Computed density of states near the Fermi level and outward shift of the neighbours in point defects in crystals that contain niobium

This table gives calculated values of the density of states near the Fermi level and outward shift of the neighbours for 9 point defects in crystals that contain niobium. The calculations used PBEsol as implemented in the unnamed code.

| crystal | crystal structure | defect | DOS within 0.4 eV of the Fermi level (states/eV per atom) | mean outward shift of neighbours (Å) |
|---|---|---|---|---|
| Nb2WSi3C6 | P3m1 | C vacancy (site 5 of 6), cell of 47 atoms | 0.32 | −0.25 |
| Sr2NbRuO6 | I4/m | O vacancy (4-fold site), cell of 29 atoms | 0.31 | −0.08 |
| TiNbSi4 | Amm2 | Si vacancy (site 2 of 4), cell of 29 atoms | 0.32 | −0.06 |
| Nb3Ag | P2/m | Ag vacancy, cell of 31 atoms | 0.88 | −0.04 |
| TaNb7As2P6 | Cm | As vacancy (next to 6 Nb), cell of 31 atoms | 0.37 | −0.02 |
| NbVC2 | R-3m | Nb vacancy, cell of 27 atoms | 0.39 | −0.01 |
| TaNb4Mo5 | P4/mmm | Ta-on-Mo antisite (site 3 of 3), cell of 40 atoms | 0.73 | 0.03 |
| Hf3Nb2CN4 | R-3m | Nb vacancy, cell of 39 atoms | 0.29 | 0.03 |
| TaNb2C3 | P2/m | C vacancy (site 3 of 4), cell of 23 atoms | 0.35 | 0.04 |

Knowing the density of states near the Fermi level of a crystal in this table says little about its outward shift of the neighbours. Grouping the table shows a mean density of states near the Fermi level of 0.34 states/eV per atom among the 4 crystals that contain carbon and of 0.52 states/eV per atom among the remainder. The highest density of states near the Fermi level in the table belongs to the Ag vacancy in Nb3Ag (0.88 states/eV per atom), the lowest to the Nb vacancy in Hf3Nb2CN4 (0.29 states/eV per atom).